### Table of formation energy, Debye temperature and Poisson's ratio for crystals of space group Pm

The table lists 10 crystals of space group Pm with their formation energy, Debye temperature and Poisson's ratio. We calculate all values with PBEsol in the unnamed plane-wave code.

```
crystal,formation energy (eV/atom),elastic Debye temperature (K),Poisson's ratio
Ta2VCN2,-0.875,555.50,0.27
HfSi2GeO8,-2.591,371.29,0.08
AlGa5As3P2N,-0.279,380.23,0.27
TaNbV2O10,-2.533,441.86,0.35
In4TeS3,-0.445,209.49,0.25
InCuSeS,-0.457,252.38,0.34
Cr2Pd3Pt5,-0.104,319.48,0.29
Al3InSb3As,-0.141,267.49,0.28
La2Br5Cl,-2.252,195.22,0.28
Mg4TeS3,-1.255,275.38,0.36
```

At the top of the Debye temperature scale stands Ta2VCN2, with 555.50 K. At the bottom stands La2Br5Cl, with 195.22 K. In this table the Debye temperature and the formation energy show no clear relation. The 3 crystals that contain indium have a mean Debye temperature of 243.12 K. The others have a mean of 362.71 K.